Table of crystals that contain selenium with minimum direct gaps

The numbers below are calculated, not measured: minimum direct gaps for 9 crystals that contain selenium, obtained with TASK in GPAW 26.7.0. Before these calculations, the structures had been relaxed with a different method, PBEsol. The mean atomic mass is listed for reference. It is fixed by the composition, not computed.

| crystal | structure | mean atomic mass (u) | minimum direct gap (eV) |
|---|---|---|---|
| LiInSe2 | I-42d | 70 | 3.015 |
| BeSe | NiAs type | 44 | 3.902 |
| Cd2HgSeS2 | Imm2 | 95 | 1.534 |
| BeSe | rock salt | 44 | 4.533 |
| Mg4TeSe3 | P-43m | 58 | 4.088 |
| MgCd2SeS2 | Imm2 | 65 | 3.236 |
| BaSe | rock salt | 108 | 3.551 |
| Mg2Cd2TeSe3 | P3m1 | 80 | 2.527 |
| ZrSe2 | P4_2/nmc | 83 | 1.255 |

The minimum direct gap ranges from 1.255 eV for ZrSe2 up to 4.533 eV for BeSe (rock salt). On the whole, mean atomic mass and minimum direct gap move in opposite directions here. Where the mean atomic mass is higher, the minimum direct gap is usually smaller. Compare BaSe with Mg2Cd2TeSe3. Although BaSe has the higher mean atomic mass, 108 u against 80 u, its minimum direct gap of 3.551 eV is larger than that of Mg2Cd2TeSe3, 2.527 eV. Splitting the table helps here: 3 crystals contain cadmium, with a mean minimum direct gap of 2.432 eV, while the others average 3.391 eV.